The table below collects the band gaps for 6 crystals that contain beryllium, computed with r2SCAN+rVV10 in VASP. One thing to keep in mind is that the structures were relaxed beforehand with a different method, rev-vdW-DF2. One column doesn't come from the calculations at all. The mean atomic mass follows directly from each formula.

| crystal | mean atomic mass (u) | band gap (eV) |
|---|---|---|
| ZrBeTeC (R3m) | 60.0 | 0.00 |
| BePbTeS (R3m) | 94.0 | 0.00 |
| BeSnTeC (R3m) | 66.8 | 0.00 |
| BePbSeS (P3m1) | 81.8 | 0.59 |
| BePb4Se4S (I4mm) | 118.6 | 0.64 |
| BeCdH2F2 (Cmmm) | 26.9 | 3.71 |

Averaging the band gap over the 3 crystals that contain tellurium gives 0.00 eV. Over the others it gives 1.65 eV. As for band gap and mean atomic mass, I can't see a clear link between them in these numbers.